Below are the ionisation energy, band gap and electron affinity for 7 films with (11-20) faces. All values come from revPBE+D3(BJ) calculations that I ran in GPAW 26.7.0. The geometries come from an earlier relaxation with PBE.

| crystal | crystal structure | film | ionisation energy (eV) | band gap (eV) | electron affinity (eV) |
|---|---|---|---|---|---|
| Sb(11-20) | R-3m | 6.6 Å | 4.441 | 0.356 | 4.1 |
| Ca3Se2S(11-20) | P-6m2 | 10.2 Å | 4.515 | 2.243 | 2.3 |
| Ga2AsN(11-20) | R3m | 7.3 Å | 4.831 | 0.519 | 4.3 |
| GaInAsP(11-20) | R3m | 6.2 Å | 5.071 | 0.612 | 4.5 |
| GaCuPCl(11-20) | R3m | 5.8 Å | 5.217 | 1.179 | 4.0 |
| GaAlP2(11-20) | P3m1 | 11.7 Å | 5.526 | 1.587 | 3.9 |
| Ga3AlN4(11-20) | P3m1 | 8.0 Å | 5.609 | 1.873 | 3.7 |

In general, a larger electron affinity goes with a smaller band gap in this set, with some exceptions. An example against the trend: GaInAsP(11-20) has a larger electron affinity than Sb(11-20), 4.5 eV compared with 4.1 eV, and still a larger band gap, 0.612 eV compared with 0.356 eV. Of all entries, Ca3Se2S(11-20) shows the largest band gap (2.243 eV), while Sb(11-20) shows the smallest band gap (0.356 eV).